# Poisson's ratio, lattice parameter b and lattice parameter a of crystals of space group Amm2 that contain phosphorus

The following table holds calculated Poisson's ratio, lattice parameter b and lattice parameter a for 7 crystals of space group Amm2 that contain phosphorus. We run all calculations with MACE-MPA-0+D3(BJ) in MACE.

| crystal | Poisson's ratio | b (Å) | a (Å) |
|---|---|---|---|
| Al4AsP3 | 0.32 | 7.7703 | 3.882 |
| Ga4AsP3 | 0.29 | 7.7865 | 3.891 |
| GaIn3P4 | 0.31 | 8.2162 | 4.104 |
| GaIn3As2P2 | 0.33 | 8.3410 | 4.187 |
| GaIn3As3P | 0.33 | 8.4392 | 4.206 |
| In4AsP3 | 0.33 | 8.4387 | 4.221 |
| MgSiP2O8 | 0.18 | 6.2066 | 5.745 |

The steps down the group in Al4AsP3 0.32, Ga4AsP3 0.29, In4AsP3 0.33 do not move the Poisson's ratio in one direction throughout. The table shows a tendency for lattice parameter b and Poisson's ratio to rise together. One departure is seen for Ga4AsP3, whose lattice parameter b of 7.7865 Å is larger than the 7.7703 Å of Al4AsP3, while its Poisson's ratio of 0.29 is lower than the 0.32 of Al4AsP3. On average, the Poisson's ratio comes to 0.33 for the 4 crystals that contain indium and to 0.26 for the rest.

Calculations of this kind do not show whether all of these crystals can be made, and some of them exist only on paper.